I ran PBEsol calculations in the unnamed code for 19 crystals of space group P4/mmm. The table gives their bulk modulus and elastic constant C13.

```json
[
  {"crystal": "KNaTa2O6", "bulk modulus (GPa)": 204.57, "C13 (GPa)": 75.12},
  {"crystal": "Ca3MgO4", "bulk modulus (GPa)": 120.02, "C13 (GPa)": 63.24},
  {"crystal": "Re3W", "bulk modulus (GPa)": 368.73, "C13 (GPa)": 319.72},
  {"crystal": "AlCu2W", "bulk modulus (GPa)": 191.11, "C13 (GPa)": 164.63},
  {"crystal": "Ti3Zn2W", "bulk modulus (GPa)": 141.46, "C13 (GPa)": 110.39},
  {"crystal": "InAuPd2", "bulk modulus (GPa)": 167.09, "C13 (GPa)": 143.52},
  {"crystal": "ZrAl2PbO6", "bulk modulus (GPa)": 206.39, "C13 (GPa)": 121.20},
  {"crystal": "Mg5ZnSe6", "bulk modulus (GPa)": 66.87, "C13 (GPa)": 36.66},
  {"crystal": "TaAl5CuW", "bulk modulus (GPa)": 152.78, "C13 (GPa)": 75.25},
  {"crystal": "TiAlW2", "bulk modulus (GPa)": 191.68, "C13 (GPa)": 122.82},
  {"crystal": "Ti2GaCu", "bulk modulus (GPa)": 136.56, "C13 (GPa)": 120.40},
  {"crystal": "Ti2AlCu", "bulk modulus (GPa)": 130.71, "C13 (GPa)": 110.54},
  {"crystal": "In2Co", "bulk modulus (GPa)": 103.56, "C13 (GPa)": 65.27},
  {"crystal": "TaVAl6", "bulk modulus (GPa)": 132.94, "C13 (GPa)": 53.44},
  {"crystal": "BaNaTa2O6", "bulk modulus (GPa)": 199.89, "C13 (GPa)": 88.48},
  {"crystal": "Mn2ZnNi", "bulk modulus (GPa)": 147.40, "C13 (GPa)": 132.86},
  {"crystal": "MgCoNi2C", "bulk modulus (GPa)": 202.11, "C13 (GPa)": 107.72},
  {"crystal": "HfTiGe2", "bulk modulus (GPa)": 120.25, "C13 (GPa)": 37.27},
  {"crystal": "SrFeO2", "bulk modulus (GPa)": 114.38, "C13 (GPa)": 65.20}
]
```

Crystals with a higher elastic constant C13 mostly have a higher bulk modulus as well. It is a tendency, not a strict rule. Mn2ZnNi is one case that doesn't fit. Its elastic constant C13 of 132.86 GPa is higher than the 75.12 GPa of KNaTa2O6. Its bulk modulus of 147.40 GPa is lower than the 204.57 GPa of KNaTa2O6. 5 crystals in the table contain tungsten. Their mean bulk modulus is 209.15 GPa, against 146.62 GPa for the others. The bulk modulus ranges from 66.87 GPa for Mg5ZnSe6 to 368.73 GPa for Re3W.